# Lattice parameter a and formation energy of crystals of space group P4mm that contain platinum

This table covers 11 crystals of space group P4mm that contain platinum. It shows lattice parameter a and formation energy. Each value is a PBE result from SIESTA.

| crystal | a (Å) | formation energy (eV/atom) |
|---|---|---|
| Al3CoNiPt | 2.8939 | -0.725 |
| Al3Co3CuPt | 2.8975 | -0.490 |
| Al3Ni3CuPt | 2.9115 | -0.598 |
| Al3CuPtRh3 | 3.0195 | -0.871 |
| Al3CuPd3Pt | 3.0684 | -0.766 |
| Al3CuAg3Pt | 3.1904 | -0.205 |
| TiAlPtW | 3.2067 | -0.447 |
| Ti2ZnPt | 3.2231 | -0.563 |
| NiPtSi2 | 3.2905 | -0.480 |
| Pt2SiGe | 3.5208 | -0.419 |
| Zn4PtTe4Se | 3.9598 | 0.016 |

- The largest lattice parameter a belongs to Zn4PtTe4Se (3.9598 Å). The smallest lattice parameter a belongs to Al3CoNiPt (2.8939 Å).
- In most cases, the lattice parameter a is larger when the formation energy is higher. This is a tendency, not a law.
- Take Al3Co3CuPt and Al3CuPd3Pt. Al3Co3CuPt has the higher formation energy, -0.490 eV/atom against -0.766 eV/atom. But its lattice parameter a is smaller, 2.8975 Å against 3.0684 Å.
- Of the crystals listed, 7 contain aluminium. On average their lattice parameter a is 3.0268 Å, against 3.4985 Å for the rest.